Below are 14 films with (100) faces with their work function, mean nearest-neighbour distance and density of states near the Fermi level, all computed with PBEsol using GPAW 26.7.0.

| crystal | crystal structure | film | work function (eV) | mean nearest-neighbour distance (Å) | DOS within 0.2 eV of the Fermi level (states/eV per atom) |
|---|---|---|---|---|---|
| SnP(100) | I4mm | 7.6 Å | 4.7 | 2.584 | 0.44 |
| ZrGa3(100) | – | 10 Å, Ga at the surface | 4.3 | 2.729 | 0.60 |
| TaGa3(100) | I4/mmm | 3.8 Å | 4.0 | 2.602 | 0.91 |
| In3SbP2(100) | – | 8 Å, P at the surface | 4.5 | 2.878 | 0.64 |
| CoW2Mo2(100) | – | 13 Å, Co at the surface | 5.0 | 2.514 | 0.84 |
| Si2GeC(100) | P-4m2 | 8.7 Å | 4.5 | 2.053 | 0.20 |
| YCo2Ge2(100) | I4/mmm | 3.9 Å | 4.3 | 2.393 | 0.94 |
| WP(100) | Pnma | 5.7 Å | 5.1 | 2.428 | 0.54 |
| TiMn2Sn(100) | Ama2 | 6.6 Å | 4.3 | 2.487 | 1.08 |
| Ga5W2(100) | P4/mbm | 4.5 Å | 4.4 | 2.515 | 0.41 |
| ScTaB2(100) | Pmn2_1 | 7.8 Å | 3.7 | 2.063 | 0.43 |
| Mn3P2Te(100) | – | 8 Å, Te at the surface | 4.5 | 2.337 | 0.75 |
| HfSi2(100) | Cmcm | 9.1 Å | 4.6 | 2.523 | 0.50 |
| TaWSi4(100) | C2/m | 8.0 Å | 4.3 | 2.560 | 0.55 |

Of all entries, WP(100) reaches the largest work function, 5.1 eV, while ScTaB2(100) has the smallest work function, 3.7 eV. The table shows no clear relation between density of states near the Fermi level and work function.